For 6 crystals of space group P-6m2 that contain sulfur, the volume per atom and elastic constant C13 listed here were calculated with GFN1-xTB, using tblite 0.8.0.

\begin{tabular}{lrr}
\hline
crystal & volume per atom (Å³) & C13 (GPa) \\
\hline
WSeS & 17.85 & 12.09 \\
TaWMo2S8 & 17.34 & 13.18 \\
TaW2MoS8 & 17.14 & 13.81 \\
NbW2MoS8 & 17.02 & 14.12 \\
TaW3S8 & 16.99 & 14.31 \\
NbW3S8 & 16.93 & 14.64 \\
\hline
\end{tabular}

In this table the elastic constant C13 and the volume per atom place the crystals in exactly opposite orders. Across the table, the volume per atom is largest for WSeS (17.85 Å³) and smallest for NbW3S8 (16.93 Å³).